Young's modulus, formation energy, lattice parameter a and minimum optical phonon frequency for crystals with the antifluorite structure

Each row is one of 7 crystals with the antifluorite structure. The columns hold Young's modulus, formation energy, lattice parameter a and minimum optical phonon frequency. The values come from r2SCAN calculations run in VASP.

```
crystal  Young's modulus (GPa)  formation energy (eV/atom)   a (Å)  min. optical phonon at Γ (cm⁻¹)
Al2Ir                    124.8                       -0.80  5.8507                            246.4
Al2Pd                    104.4                       -0.64  5.9001                            242.7
Ga2Pd                     46.9                       -0.44  5.9207                            155.2
In2Pd                     73.7                       -0.47  6.4032                            128.0
In2Au                     60.8                       -0.31  6.5724                            116.2
Mg2Pb                     71.9                       -0.18  6.8236                            176.3
Ba2Si                     30.6                       -0.38  8.0328                             79.3
```

Where the minimum optical phonon frequency is higher, the Young's modulus is usually higher too. Compare Ga2Pd with In2Pd. The minimum optical phonon frequency of Ga2Pd, 155.2 cm⁻¹, is higher than the 128.0 cm⁻¹ of In2Pd. The Young's modulus of Ga2Pd, 46.9 GPa, is lower than the 73.7 GPa of In2Pd. This goes against the tendency.

The Young's modulus ranges from 30.6 GPa for Ba2Si to 124.8 GPa for Al2Ir. In Al2Pd 104.4 GPa, Ga2Pd 46.9 GPa, In2Pd 73.7 GPa, one element goes down its group of the periodic table. The Young's modulus rises and falls along the series.